### Values of lattice parameter a and density for a set of crystals of the CsCl type

The table holds 9 crystals of the CsCl type. It lists their lattice parameter a and density. VASP 6.6.1 was used to compute these with revPBE+D4. The mean atomic mass is listed for reference. It was not computed. It is fixed by the formula.

| crystal | a (Å) | mean atomic mass (u) | density (g/cm³) |
|---|---|---|---|
| SiO | 2.78 | 22 | 3.40 |
| AlFe | 2.84 | 41 | 6.00 |
| AlNi | 2.85 | 43 | 6.14 |
| SnTe | 3.78 | 123 | 7.55 |
| AlRu | 2.97 | 64 | 8.10 |
| PbS | 3.60 | 120 | 8.49 |
| PbTe | 4.02 | 167 | 8.57 |
| PbSe | 3.72 | 143 | 9.21 |
| WS | 2.97 | 108 | 13.66 |

There is a trend here. As the mean atomic mass goes up, the lattice parameter a tends to go up too. Expect some exceptions. Not every pair follows the trend. For PbSe the mean atomic mass is 143 u and the lattice parameter a is 3.72 Å. For SnTe they are 123 u and 3.78 Å. So PbSe has the higher mean atomic mass, but its lattice parameter a is smaller. The values PbS 3.60 Å, PbSe 3.72 Å, PbTe 4.02 Å form a clean series. Only one element changes, from group member to group member. The lattice parameter a goes up at every step. For PbTe the lattice parameter a is 4.02 Å. No crystal in the table goes above that. For SiO it is 2.78 Å, and none goes below.